## Crystals of space group P-4m2 that contain platinum: density, maximum atomic spin moment and lattice parameter a

This table collects calculated density, maximum atomic spin moment and lattice parameter a for 14 crystals of space group P-4m2 that contain platinum. The calculations were carried out in VASP with PBEsol.

```
crystal        density (g/cm³)  max. spin moment of an atom (μB)  a (Å)
Ti2MnAl2FePt2           10.055                              1.22  4.234
Al2Co2NiPt               7.787                              1.76  4.181
Mn3PtN                  10.978                              2.82  3.851
FeNi3Pd3Pt              12.107                              3.00  3.725
FeNi3PtIr3              16.640                              2.45  3.719
CoNi3PdPt3              15.025                              1.92  3.717
Fe2Co3Pt3               14.444                              2.92  3.691
MnCoNi3Pt3              14.424                              3.52  3.681
Fe3Pt                   12.567                              2.32  3.678
Co3Cu3Pt2               13.040                              1.77  3.642
Co3Ni3Pt2               13.202                              1.77  3.611
Mn3FeNi3Pt              10.289                              3.12  3.600
Fe3Co3PtW               12.807                              2.34  3.581
Co3Ni3PtW               13.231                              0.91  3.574
```

The maximum atomic spin moment ranges from 0.91 μB for Co3Ni3PtW up to 3.52 μB for MnCoNi3Pt3. In this table there is no clear relationship between the density and the maximum atomic spin moment.